Mean nearest-neighbour distance and surface energy of films with (010) faces

Each row of the table is one of 7 films with (010) faces. The columns hold mean nearest-neighbour distance and surface energy. These were obtained from calculations with PBEsol in GPAW.

```
crystal           crystal structure   film  mean nearest-neighbour distance (Å)  surface energy (J/m²)
ZrHfCo4Si4(010)                C2/m  7.4 Å                               2.3219                   2.88
TaW3Si8(010)                   Cmmm  3.9 Å                               2.5005                   2.57
TiNbSi4(010)                 P2_1/m  7.1 Å                               2.4649                   1.69
AlInP2(010)                      Cm  6.0 Å                               2.3934                   0.80
Ga4InSb2As3(010)                 Cm  6.3 Å                               2.5147                   0.61
ZrO2(010)                      Pnma  4.0 Å                               1.9477                   0.55
VNiTe4(010)                  P2_1/m  3.6 Å                               2.4687                   0.44
```

The surface energy ranges from 0.44 J/m² for VNiTe4(010) to 2.88 J/m² for ZrHfCo4Si4(010). In this table, the surface energy and the mean nearest-neighbour distance show no clear relation. Of the crystals in the table, 3 contain silicon. Their mean surface energy is 2.38 J/m². For the rest the mean is 0.60 J/m².